The table lists the mean nearest-neighbour distance and band gap of 7 crystals of space group C2. All values were calculated with PBEsol in VASP 6.6.1.

```
crystal	mean nearest-neighbour distance (Å)	band gap (eV)
MgHgAs2O7	1.7860	1.553
LaYGe2O7	1.8533	3.901
MgZnFe2F10	1.9205	0.886
Zn2SnO3	1.9849	0.400
CuAg5As2S8	2.3087	0.151
VZnAs	2.4909	0.000
Cd2TeSe	2.6875	0.443
```

The largest mean nearest-neighbour distance belongs to Cd2TeSe (2.6875 Å), the smallest mean nearest-neighbour distance to MgHgAs2O7 (1.7860 Å). As a rule, a larger band gap comes with a smaller mean nearest-neighbour distance here, with some exceptions. The tendency does not hold for Cd2TeSe and CuAg5As2S8. With 0.443 eV, Cd2TeSe has a larger band gap than CuAg5As2S8 (0.151 eV), while its mean nearest-neighbour distance, 2.6875 Å, is larger than that of CuAg5As2S8 (2.3087 Å).